The table below lists density, lattice parameter a and minimum optical phonon frequency for 9 crystals with the Heusler structure, all calculated at the PET-OMat-S level with UPET 0.3.1.

| crystal | density (g/cm³) | a (Å) | min. optical phonon at Γ (cm⁻¹) |
|---|---|---|---|
| CsNa2P | 3.12 | 7.65 | 72.80 |
| Sc2ZnGa | 4.97 | 6.70 | 149.80 |
| MgInPd2 | 8.55 | 6.49 | 97.23 |
| LuMnRh2 | 11.10 | 6.39 | 143.04 |
| TaNbSi2 | 8.70 | 6.32 | 92.55 |
| TiRe2Mo | 14.04 | 6.25 | 170.23 |
| MnAlPd2 | 8.31 | 6.18 | 112.73 |
| MgIr2Si | 13.24 | 6.03 | 156.63 |
| ZnNi2C | 7.94 | 5.46 | -282.21 |

Ranked by density, TiRe2Mo stands at the top with 14.04 g/cm³ and CsNa2P at the bottom with 3.12 g/cm³. Looking across the table, minimum optical phonon frequency and density tend to rise together, although the trend is not strict. For Sc2ZnGa and TaNbSi2, things go the other way: Sc2ZnGa leads in minimum optical phonon frequency with 149.80 cm⁻¹ against 92.55 cm⁻¹, but its density is lower, at 4.97 g/cm³ compared with 8.70 g/cm³.

Where the phonon table shows a negative frequency, the frequency is in fact imaginary. This indicates that the structure is not stable in its present form.